Calculated values of the mean nearest-neighbour distance, formation energy and density are given below for 7 crystals of 5 elements. They were obtained with MACE-MPA-0, using MACE.

| crystal | structure | mean nearest-neighbour distance (Å) | formation energy (eV/atom) | density (g/cm³) |
|---|---|---|---|---|
| GaAuGeTe2Se2 | C2 | 2.53 | -0.254 | 6.171 |
| Al2GaInSbAs3 | Cm | 2.52 | -0.304 | 4.597 |
| VNi2Pd3SiGe2 | Pm | 2.41 | -0.404 | 8.825 |
| SrCaZrHfO6 | F-43m | 2.24 | -3.375 | 5.732 |
| SrHfRuPbO6 | Pmmm | 2.19 | -2.294 | 8.242 |
| Ta2NbV2CrC4 | Pm | 2.07 | -0.458 | 9.607 |
| Al4Si2GeSnO14 | Cm | 1.73 | -2.683 | 3.922 |

When the entries are compared, no systematic connection is found between the density and the formation energy. The highest density in the table is found for Ta2NbV2CrC4 (9.607 g/cm³), and the lowest density for Al4Si2GeSnO14 (3.922 g/cm³).